# Table of density, band gap and volume per atom for crystals of space group Amm2 that contain nitrogen

The following table holds the density, band gap and volume per atom of 9 crystals of space group Amm2 that contain nitrogen. Each value was obtained from a rev-vdW-DF2 calculation in CP2K.

| crystal | density (g/cm³) | band gap (eV) | volume per atom (Å³) |
|---|---|---|---|
| Ta2WCN2 | 14.4 | 0.000 | 11.294 |
| Ta2VCN2 | 11.4 | 0.000 | 11.018 |
| TaNb4CN4 | 9.3 | 0.000 | 11.057 |
| Ti3Nb2VN6 | 6.6 | 0.000 | 9.729 |
| HgSbI2N | 5.8 | 1.269 | 33.906 |
| HgAsI2N | 5.5 | 1.108 | 32.926 |
| HgPI2N | 5.1 | 1.051 | 32.416 |
| AlBN2 | 2.5 | 3.052 | 10.892 |
| AlB2N3 | 2.5 | 3.228 | 10.154 |

The series HgPI2N 1.051 eV, HgAsI2N 1.108 eV, HgSbI2N 1.269 eV replaces one element by its heavier homologues. Each replacement raises the band gap. On the whole, the crystals with the higher density are those with the smaller band gap. One exception is HgSbI2N. Its density of 5.8 g/cm³ exceeds the 5.1 g/cm³ of HgPI2N, but its band gap (1.269 eV) is larger than that of HgPI2N (1.051 eV). A mean band gap of 0.000 eV holds for the 3 crystals that contain tantalum. The rest have a mean of 1.618 eV.